### Values of formation energy, density and mean nearest-neighbour distance for crystals that contain carbon

The 8 crystals that contain carbon below are listed with their formation energy, density and mean nearest-neighbour distance, computed by PET-MAD-S 1.6 in UPET 0.3.1. The mean atomic mass is fixed by the formula and does not depend on the calculations.

\begin{tabular}{lrrrrr}
\hline
crystal & structure & formation energy (eV/atom) & density (g/cm³) & mean atomic mass (u) & mean nearest-neighbour distance (Å) \\
\hline
TaNbWC3 & Imm2 & -0.41 & 12.5 & 82.3 & 2.196 \\
TiTa2AlC2 & P6\_3/mmc & -0.79 & 9.9 & 76.8 & 2.276 \\
Nb2GaC & P6\_3/mmc & -0.63 & 7.7 & 66.9 & 2.345 \\
Ge2C3 & R3m & 0.85 & 5.4 & 36.3 & 1.800 \\
Ti4AlSnC2 & P-6m2 & -0.83 & 5.2 & 45.1 & 2.322 \\
Ti4Ge3C & P-43m & 0.15 & 4.2 & 52.7 & 2.197 \\
Si3C & C2 & 0.45 & 2.7 & 24.1 & 1.919 \\
Si5C & P3m1 & 0.26 & 2.5 & 25.4 & 2.125 \\
\hline
\end{tabular}

The table shows a broad inverse relation between mean nearest-neighbour distance and formation energy: a larger mean nearest-neighbour distance usually accompanies a lower formation energy. The trend does not hold for Nb2GaC relative to TiTa2AlC2: mean nearest-neighbour distance 2.345 Å against 2.276 Å, formation energy -0.63 eV/atom against -0.79 eV/atom. The crystal with the larger mean nearest-neighbour distance thus has the higher formation energy. For the 3 members that contain titanium, the mean formation energy is -0.49 eV/atom. For all other members it is 0.10 eV/atom.